For 8 crystals of space group C2/m the calculated bulk modulus, longitudinal speed of sound, minimum optical phonon frequency and Poisson's ratio are given below. The calculations used PET-OMat-S and were run in UPET.

```
crystal	bulk modulus (GPa)	longitudinal speed of sound (km/s)	min. optical phonon at Γ (cm⁻¹)	Poisson's ratio
TaPb2BiS6	59	3.6	-75.03	0.358
Pb5TeS4	46	3.2	12.02	0.268
Pb5SeS4	49	3.3	29.38	0.279
Si5Pb	68	5.4	39.53	0.255
Hf6CN5	251	5.8	103.57	0.254
CoNi2Pt	179	4.9	120.00	0.276
Nb2Mo3	219	5.8	148.94	0.351
MnFe6	151	5.6	164.99	0.270
```

Of all entries, MnFe6 shows the highest minimum optical phonon frequency (164.99 cm⁻¹) and TaPb2BiS6 the lowest (-75.03 cm⁻¹). There is a tendency for minimum optical phonon frequency and longitudinal speed of sound to go up together, with some exceptions. MnFe6 and Hf6CN5 go against this tendency. MnFe6 has the higher minimum optical phonon frequency (164.99 cm⁻¹ against 103.57 cm⁻¹), yet its longitudinal speed of sound is lower (5.6 km/s against 5.8 km/s). In the phonon table, a negative frequency stands for an imaginary one. An imaginary frequency means that the structure is not stable in this form.